The numbers in this table are calculated, not measured: minimum direct gaps for 13 crystals that contain fluorine, from PBE+D3(BJ) runs in Quantum ESPRESSO. Before these calculations, all structures had been relaxed with PBEsol. For the mean atomic mass, the formula is all we need, so it isn't a result of the calculations.

| crystal | minimum direct gap (eV) | mean atomic mass (u) |
|---|---|---|
| InF3 (ReO3 type) | 4.5 | 43 |
| CaF2 (fluorite) | 7.7 | 26 |
| Ag3Cl2F (I4/mmm) | 2.1 | 69 |
| InF3 (P321) | 4.1 | 43 |
| RbSO2F (P2_1/m) | 4.2 | 34 |
| NaLi2F3 (Immm) | 7.7 | 16 |
| CsCdF3 (cubic perovskite) | 4.6 | 60 |
| CsPbF3 (cubic perovskite) | 2.8 | 79 |
| Mg2Zn2OF6 (Pmmn) | 3.9 | 28 |
| Ca2Mg2OF6 (Pmmn) | 4.8 | 24 |
| Ba2Na2H3F3 (P-4m2) | 3.6 | 38 |
| K4HF3 (P4/mmm) | 4.4 | 27 |
| Mg2Hg2OF6 (Pmmn) | 2.0 | 53 |

There is a general tendency for a larger minimum direct gap to come with a lower mean atomic mass. Compare CsCdF3 with Mg2Zn2OF6: minimum direct gap is 4.6 eV and 3.9 eV, mean atomic mass is 60 u and 28 u. So CsCdF3 has the larger minimum direct gap but the higher mean atomic mass.